The table below lists the density of states near the Fermi level and mean nearest-neighbour distance of 10 crystals of space group C2/m, calculated with PBEsol in GPAW 26.7.0. Calculations of this kind do not show whether all of these crystals can be made, and some of them exist only on paper.

| crystal | DOS within 0.2 eV of the Fermi level (states/eV per atom) | mean nearest-neighbour distance (Å) |
|---|---|---|
| Ga6FeMo | 0.5 | 2.65 |
| MnCoGe2 | 0.7 | 2.36 |
| SrLaGa8 | 0.3 | 2.70 |
| In2WMoAs2 | 0.7 | 2.72 |
| Al2NiB6 | 0.2 | 1.91 |
| Ni3Sn4 | 0.4 | 2.57 |
| TiAlBi2O6 | 0.3 | 2.00 |
| FeNiW4B4 | 0.4 | 2.09 |
| Na6ZnSn2 | 0.1 | 2.97 |
| HfTa4C5 | 0.3 | 2.22 |

Knowing the mean nearest-neighbour distance of a crystal in this table gives no clear indication of its density of states near the Fermi level. Of all entries, Na6ZnSn2 shows the largest mean nearest-neighbour distance and Al2NiB6 the smallest, with values of 2.97 Å and 1.91 Å. Although the mean nearest-neighbour distance of SrLaGa8 (2.70 Å) is close to that of In2WMoAs2 (2.72 Å), their density of states near the Fermi level differs clearly: 0.3 states/eV per atom against 0.7 states/eV per atom.